Calculated band gap, density and mean nearest-neighbour distance for crystals that contain rubidium

Below are band gap, density and mean nearest-neighbour distance for 14 crystals that contain rubidium. The values come from rev-vdW-DF2 calculations run in CP2K 2026.2.

```
crystal              band gap (eV)  density (g/cm³)  mean nearest-neighbour distance (Å)
RbNbO3 (Amm2)                 2.26             5.37                                2.091
Rb2PdF6 (Fm-3m)               2.20             4.10                                2.190
Rb2Pd3S4 (Fddd)               1.09             4.64                                2.619
RbZn4As3 (P4/mmm)             0.00             5.18                                2.690
Rb2Pd3Se4 (Fddd)              0.78             5.50                                2.744
Rb2AlTlCl6 (P4/mmm)           0.00             3.24                                2.759
Rb2HfCdSe4 (P-6m2)            0.00             4.68                                2.777
Rb2ScTlCl6 (P4/mmm)           0.00             3.22                                2.801
Rb2GaTlCl6 (P4/mmm)           0.00             3.55                                2.805
Rb2LuTlCl6 (P4/mmm)           0.27             3.57                                2.841
RbLiSe (P4/nmm)               2.19             3.54                                2.943
RbH (rock salt)               2.85             2.69                                2.988
RbCaAs (P4/nmm)               1.29             3.19                                3.143
Cs3RbI4 (Im-3m)               3.45             4.42                                3.925
```

Sorting by band gap does not bring out any clear order in mean nearest-neighbour distance. Mean band gap: 0.07 eV for the 4 crystals that contain chlorine, 1.61 eV for the others.